Here are 16 films with (110) faces. For each one the table gives the mean nearest-neighbour distance and minimum direct gap. These are calculated values, from r2SCAN runs in VASP.

```
crystal        crystal structure    film  mean nearest-neighbour distance (Å)  minimum direct gap (eV)
NaNO2(110)                  Imm2  14.8 Å                                 1.55                     2.83
TiO2(110)                 rutile   9.8 Å                                 1.89                     1.75
MgO(110)             zinc blende  21.2 Å                                 1.95                     3.84
HfSnO4(110)               I4_1md   7.2 Å                                 2.00                     2.92
Cd2Sn3O8(110)               C2/m  10.9 Å                                 2.06                     1.53
Ag4WO4(110)               I4/mmm   9.9 Å                                 2.09                     1.14
InN(110)             zinc blende  10.6 Å                                 2.13                     0.59
CdO(110)             zinc blende   9.0 Å                                 2.15                     0.75
GaP(110)             zinc blende  11.5 Å                                 2.34                     2.06
RbNaF2(110)               P4/mmm   5.3 Å                                 2.41                     5.19
MgSe(110)            zinc blende  12.6 Å                                 2.53                     3.41
TiRuTe(110)         half-Heusler   6.4 Å                                 2.54                     0.24
Cs2PtBr6(110)              Fm-3m  15.0 Å                                 2.77                     1.56
CsNa2Bi(110)             Heusler   5.7 Å                                 3.29                     0.37
RbBr(110)              rock salt   9.9 Å                                 3.37                     4.47
Rb2ICl(110)               P4/mmm  14.6 Å                                 3.48                     4.33
```

The minimum direct gap ranges from 0.24 eV for TiRuTe(110) to 5.19 eV for RbNaF2(110). These crystals show no clear relation between minimum direct gap and mean nearest-neighbour distance. The mean minimum direct gap is 4.66 eV for the 3 crystals that contain rubidium, and 1.77 eV for the rest.